**Calculated formation energy, linear thermal expansion coefficient at 300 K, entropy at 298 K and Young's modulus of crystals that contain titanium**

We calculated the formation energy, linear thermal expansion coefficient at 300 K, entropy at 298 K and Young's modulus of 10 crystals that contain titanium. The calculations used PBEsol and were run in Quantum ESPRESSO 7.5.

| crystal | structure | formation energy (eV/atom) | linear thermal expansion at 300 K (×10⁻⁶/K) | entropy at 298 K (J/(K·mol of atoms)) | Young's modulus (GPa) |
|---|---|---|---|---|---|
| ZrTi2B6 | R-3m | -1.07 | 4.7 | 10.10 | 571.42 |
| Zr2TiB6 | R-3m | -1.06 | 4.7 | 10.99 | 554.20 |
| Zr3TiN4 | Pm-3m | -1.92 | 6.5 | 18.50 | 416.97 |
| Ti3InN4 | Pm-3m | -1.18 | 9.0 | 19.48 | 383.28 |
| TiSi2C3 | I-4m2 | -0.11 | 2.3 | 11.50 | 215.88 |
| TiNb3H8 | Pm-3m | -0.42 | 4.4 | 10.64 | 198.03 |
| TiIrSb | half-Heusler | -0.79 | 6.5 | 31.42 | 178.08 |
| TiAl2 | Cmcm | -0.36 | 10.8 | 24.26 | 163.44 |
| ZrTiO4 | I4_1/amd | -3.25 | 3.0 | 19.35 | 148.72 |
| Ti3NbH8 | Pm-3m | -0.55 | 4.6 | 9.74 | 27.33 |

At the top of the range in Young's modulus is ZrTi2B6, with 571.42 GPa. At the bottom is Ti3NbH8, with 27.33 GPa. Here the Young's modulus and the formation energy seem unrelated. Neither tracks the other in a clear way. The 4 crystals that contain zirconium have a mean Young's modulus of 422.83 GPa. The others have a mean of 194.34 GPa.